# Calculated maximum atomic spin moment and density of states near the Fermi level of crystals of the CsCl type

For 7 crystals of the CsCl type, the table gives maximum atomic spin moment and density of states near the Fermi level as calculated with SCAN in GPAW 26.7.0. All structures come from an earlier relaxation with PBEsol, a different method.

| crystal | max. spin moment of an atom (μB) | DOS within 0.2 eV of the Fermi level (states/eV per atom) |
|---|---|---|
| CoAg | 2.0 | 0.69 |
| FeNi | 3.0 | 1.21 |
| InCo | 1.0 | 0.57 |
| FePt | 3.2 | 1.05 |
| FePd | 3.2 | 1.02 |
| CoOs | 1.7 | 0.76 |
| CoPt | 2.2 | 0.71 |

Looking at the density of states near the Fermi level alone, the range runs from 0.57 states/eV per atom for InCo to 1.21 states/eV per atom for FeNi. As a rule, a higher density of states near the Fermi level goes with a larger maximum atomic spin moment in this table. FeNi runs against this: its density of states near the Fermi level is higher than that of FePd (1.21 states/eV per atom against 1.02 states/eV per atom), yet its maximum atomic spin moment, 3.0 μB, is smaller than the 3.2 μB of FePd. Down the group, the density of states near the Fermi level shows no steady trend: FeNi 1.21 states/eV per atom, FePd 1.02 states/eV per atom, FePt 1.05 states/eV per atom.